**Survey of formation energy, density and mean nearest-neighbour distance across crystals that contain tungsten**

For 8 crystals that contain tungsten, the formation energy, density and mean nearest-neighbour distance were calculated with LDA using SIESTA, and the results are collected in the table below.

| crystal | structure | formation energy (eV/atom) | density (g/cm³) | mean nearest-neighbour distance (Å) |
|---|---|---|---|---|
| ZrTiWC | P-6m2 | -0.2463 | 9.75 | 2.3323 |
| W2Se3S | P-6m2 | -0.6634 | 9.35 | 2.4877 |
| NbWMo2Se8 | Pmm2 | -0.6965 | 7.65 | 2.5392 |
| VWGe4 | Pmc2_1 | -0.0986 | 9.68 | 2.5463 |
| CoRu2W | P-6m2 | 0.1585 | 14.12 | 2.5528 |
| Ba2MgWS6 | Fm-3m | -1.5926 | 5.11 | 2.5610 |
| WTeSe | Pm | -0.2468 | 9.69 | 2.5964 |
| Pt3Ru3W2 | P-6m2 | -0.2019 | 18.42 | 2.6892 |

Taken as a whole, the table suggests that a higher formation energy usually accompanies a higher density. ZrTiWC and VWGe4 illustrate an exception: the density of ZrTiWC (9.75 g/cm³) is higher than that of VWGe4 (9.68 g/cm³), but the formation energy of ZrTiWC (-0.2463 eV/atom) is lower than that of VWGe4 (-0.0986 eV/atom). The highest formation energy in the table belongs to CoRu2W (0.1585 eV/atom). The lowest formation energy belongs to Ba2MgWS6 (-1.5926 eV/atom). It is usual for LDA to underestimate volumes slightly, so the densities given here are likely to be a little high. Whether every one of these crystals can actually be made is not something these calculations show. Some are known only on paper.